Using PBEsol as implemented in Quantum ESPRESSO, the density of states near the Fermi level and volume per atom of 10 crystals that contain nitrogen were calculated. The results are shown below. The mean atomic mass follows from the formula, so it is not a calculated result.

```
crystal,mean atomic mass (u),DOS within 0.2 eV of the Fermi level (states/eV per atom),volume per atom (Å³)
W4N3 (I4/mmm),111,0.67,10.931
In3Sb2N (P3m1),100,0.28,27.445
Hf5C2N3 (R-3m),96,0.22,11.742
GaBiN2 (P-4m2),77,0.22,15.503
Hf2TiN3 (I4/mmm),74,0.33,10.818
HfTiNb2N4 (P2/m),59,0.40,10.440
ZrNb2N3 (I4/mmm),53,0.41,10.933
Nb3CN2 (P-3m1),53,0.45,10.675
Zr5CN4 (C2/m),52,0.30,11.981
TiNb2CN2 (P-3m1),46,0.42,10.289
```

W4N3 and ZrNb2N3 differ little in volume per atom (10.931 Å³ and 10.933 Å³) but clearly in density of states near the Fermi level (0.67 states/eV per atom and 0.41 states/eV per atom). Where the volume per atom is larger, the density of states near the Fermi level is mostly lower. For W4N3 (volume per atom 10.931 Å³, density of states near the Fermi level 0.67 states/eV per atom) and HfTiNb2N4 (volume per atom 10.440 Å³, density of states near the Fermi level 0.40 states/eV per atom), the tendency fails: the larger volume per atom belongs to W4N3, yet its density of states near the Fermi level is higher.